Computed gap between filled and empty levels and defect formation energy of point defects in crystals that contain cadmium

The gap between filled and empty levels and defect formation energy of 8 point defects in crystals that contain cadmium, calculated at the PBEsol level with GPAW, are listed in the table.

```
crystal	crystal structure	defect	gap between filled and empty levels (eV)	defect formation energy (eV)
MgCdF4	P4/mmm	Cd-on-Mg antisite, cell of 24 atoms	3.548	3.716
Cd5HgS6	Pm	S vacancy (site 4 of 6), cell of 23 atoms	1.317	2.285
Zn3Cd2S5	R3m	Cd interstitial, cell of 31 atoms	0.529	2.824
CdHgTeS	P3m1	Cd-on-Te antisite, +0.8% biaxial strain in the (0001) plane, cell of 36 atoms	0.023	2.074
Mg4ZnCdAs4	P1	As vacancy (next to 1 Cd, 4 Mg and 2 Zn), cell of 29 atoms	0.000	2.188
CdSe2	Pa-3	Cd vacancy, cell of 23 atoms	0.000	1.001
HgCdTe2	P3m1	Hg-on-Cd antisite, cell of 36 atoms	0.000	0.423
In2CdSe4	I-4	Cd interstitial, cell of 36 atoms	0.000	1.338
```

In most cases, the defect formation energy is higher where the gap between filled and empty levels is larger. An exception is provided by the S vacancy in Cd5HgS6 and the Cd interstitial in Zn3Cd2S5: the S vacancy in Cd5HgS6 has the larger gap between filled and empty levels (1.317 eV against 0.529 eV), yet its defect formation energy is lower (2.285 eV against 2.824 eV).

Neutral defects are considered, with energies referenced to the pure elements as the source and sink of atoms.